Calculations with r2SCAN in GPAW give the work function and surface energy of the 12 films that contain nickel collected in the table.

```
crystal         crystal structure    film  work function (eV)  surface energy (J/m²)
NiSb(11-20)             NiAs type   7.8 Å                4.82                  1.021
ZnAl4Ni(100)                 I422  15.1 Å                4.35                  1.185
TiNiGe2(100)               Pmn2_1   5.8 Å                4.56                  1.235
NiPdGe2(100)               Pmn2_1   5.3 Å                4.47                  1.266
NiIrSi4(11-20)               R-3m   3.9 Å                4.77                  1.448
Al3NiPt(11-20)               P3m1   6.2 Å                4.77                  1.673
NiCu5(100)                   C2/m  15.0 Å                4.42                  1.817
NiPtSi2(010)               Pmc2_1   5.8 Å                4.72                  2.103
NbNi3(100)                   Pmmn   6.3 Å                4.77                  2.332
YNi2B2C(100)               I4/mmm   7.0 Å                4.08                  2.366
CoNiGe2(010)               Pmn2_1  15.9 Å                4.77                  2.423
NiRu(110)                  P4/mmm   9.0 Å                4.87                  2.786
```

The highest surface energy in the table belongs to NiRu(110), at 2.786 J/m², and the lowest to NiSb(11-20), at 1.021 J/m². Ordering the crystals by surface energy does not bring any evident order to their work function.